The table below summarises the ionisation energy, electron affinity and minimum direct gap of 12 films that contain indium. All values were obtained from PBEsol calculations performed in GPAW. The crystal structures had previously been relaxed with PBE.

| crystal | crystal structure | film | ionisation energy (eV) | electron affinity (eV) | minimum direct gap (eV) |
|---|---|---|---|---|---|
| CsInI2(10-10) | P-3m1 | 17.9 Å | 5.210 | 2.83 | 2.487 |
| SrIn2SbP(11-20) | P6_3mc | 4.4 Å | 3.773 | 3.26 | 0.525 |
| AlGaIn2P4(11-20) | P3m1 | 4.0 Å | 5.651 | 3.63 | 2.142 |
| GaInAsP(11-20) | P3m1 | 8.3 Å | 5.249 | 3.83 | 1.416 |
| InP(10-10) | wurtzite | 7.3 Å | 5.218 | 3.98 | 1.233 |
| In2SbP(11-20) | R3m | 8.9 Å | 4.885 | 4.06 | 0.827 |
| AgInTe2(100) | P-42_1m | 7.3 Å | 5.005 | 4.28 | 0.925 |
| AlInP2(11-20) | R3m | 10.1 Å | 5.478 | 4.40 | 1.382 |
| InAs(110) | zinc blende | 6.6 Å | 4.958 | 4.47 | 0.814 |
| GaIn2N3(100) | Cmc2_1 | 10.4 Å | 5.271 | 4.77 | 0.509 |
| GaInP2(11-20) | R3m | 6.1 Å | 5.362 | 4.79 | 0.747 |
| InN(10-10) | wurtzite | 9.3 Å | 5.275 | 4.85 | 0.424 |

The electron affinity and the minimum direct gap broadly move in opposite directions: where the former is larger, the latter is usually smaller. One exception is AlInP2(11-20) relative to SrIn2SbP(11-20). The electron affinity is 4.40 eV for AlInP2(11-20) and 3.26 eV for SrIn2SbP(11-20), but the minimum direct gap of AlInP2(11-20), 1.382 eV, is larger than the 0.525 eV of SrIn2SbP(11-20). The largest minimum direct gap in the table belongs to CsInI2(10-10) (2.487 eV), and the smallest to InN(10-10) (0.424 eV).